**A table of minimum direct gap, electron affinity and ionisation energy for single layers**

We calculated the minimum direct gap, electron affinity and ionisation energy of 6 single layers with PBE+U, using VASP. The table shows the results. All structures used here had first been relaxed with PBEsol.

| crystal | minimum direct gap (eV) | electron affinity (eV) | ionisation energy (eV) |
|---|---|---|---|
| ZnCdI4 | 2.36 | 3.860 | 6.11 |
| MoS3 | 0.86 | 5.548 | 6.12 |
| ZnCdBr4 | 3.53 | 3.518 | 7.01 |
| ZnCdCl4 | 4.30 | 3.486 | 7.79 |
| MoO3 | 2.83 | 6.558 | 8.47 |
| ZnCdF4 | 4.38 | 4.683 | 9.05 |

The ionisation energy of ZnCdF4, 9.05 eV, is the highest value in the table, and that of ZnCdI4, 6.11 eV, is the lowest. Crystals with a higher ionisation energy mostly have a larger minimum direct gap as well. The tendency does not hold for MoS3 and ZnCdI4. Although the ionisation energy of MoS3 is higher (6.12 eV against 6.11 eV), its minimum direct gap is smaller (0.86 eV against 2.36 eV). With an ionisation energy of 6.11 eV, ZnCdI4 is very close to MoS3 (6.12 eV), but its minimum direct gap of 2.36 eV differs clearly from the 0.86 eV of MoS3.